Table of maximum gap near the Fermi level and change in volume per atom for point defects in crystals that contain aluminium

Listed below are 13 point defects in crystals that contain aluminium. Their maximum gap near the Fermi level and change in volume per atom were calculated in VASP 6.6.1 with PBEsol.

```
crystal      crystal structure                      defect  max. gap near the Fermi level (eV)  change in volume (%)
Sc2Al2In3N7                R3m                     14.3% O                                0.47                 2.892
Al3GaAs2P2                  Pm  Pb-doped, cell of 32 atoms                                0.48                 2.580
AlGaInAs3                 Pmm2  Zn-doped, cell of 24 atoms                                0.49                −2.159
AlGaAg2Se4                 I-4  Hg-doped, cell of 32 atoms                                0.57                 1.379
AlInAs2                  P-4m2  Mg-doped, cell of 32 atoms                                0.75                −0.398
AlInAsP                   Pmm2  Sn-doped, cell of 32 atoms                                0.76                 2.097
Al5Ga3N8                  P3m1                     12.5% C                                1.35                 2.141
Al2O3                      R3m   P-doped, cell of 35 atoms                                1.44                 5.894
Al3Ga3PN5                   P1                       20% S                                1.58                10.629
Al2SiO5                   Pnnm  Sn-doped, cell of 32 atoms                                3.04                 4.831
AlN                   wurtzite  Ge-doped, cell of 36 atoms                                3.27                 1.587
GaAl3N4                     Pm  Sc-doped, cell of 32 atoms                                3.40                 2.043
Al3GaO6                     R3   F-doped, cell of 40 atoms                                4.14                 2.142
```

Al3Ga3PN5 with 20% S tops the table in change in volume per atom with 10.629 %, and Zn-doped AlGaInAs3 comes last with −2.159 %. In this table, maximum gap near the Fermi level does not follow change in volume per atom in any clear way.